## Density, volume per atom and elastic constant C11 for crystals of space group P-3m1: calculated values

For 18 crystals of space group P-3m1, the density, volume per atom and elastic constant C11 were calculated with PBE, using VASP, and are collected in the following table.

```
crystal    density (g/cm³)  volume per atom (Å³)  C11 (GPa)
Ca2HN                2.399                  16.5        126
Ca2NF                2.912                  16.1        137
Na3I2Cl              3.246                  30.5         29
K2SnF6               3.461                  16.6         47
Rb2LiFeF6            3.539                  16.3         41
CsTlCl2              4.321                  39.2         20
Cs2SnF6              4.444                  20.7         36
KTlI2                4.480                  46.1         17
CaCd2P2              4.763                  22.8        115
BaCd2P2              5.370                  26.2        100
Y2AlN3               5.405                  12.6        299
ScGa2InO6            5.611                  11.7        268
BaCd2Sb2             6.001                  33.5         68
TiTl2F6              6.059                  17.4         41
Tl2SnF6              6.492                  18.2         39
CsAu3Se2             7.048                  34.6         12
ZnPb2Se3             7.574                  26.2         59
NaAu3Se2             7.628                  28.0         21
```

Where the elastic constant C11 is higher, the volume per atom is mostly smaller. Against this tendency, BaCd2Sb2 has a higher elastic constant C11 than Cs2SnF6 (68 GPa against 36 GPa) and still a larger volume per atom (33.5 Å³ against 20.7 Å³). A mean elastic constant C11 of 187 GPa is found for the 3 crystals that contain nitrogen, compared with 61 GPa for the rest.

The densities here are likely slightly too low, since PBE usually gives volumes slightly larger than measured.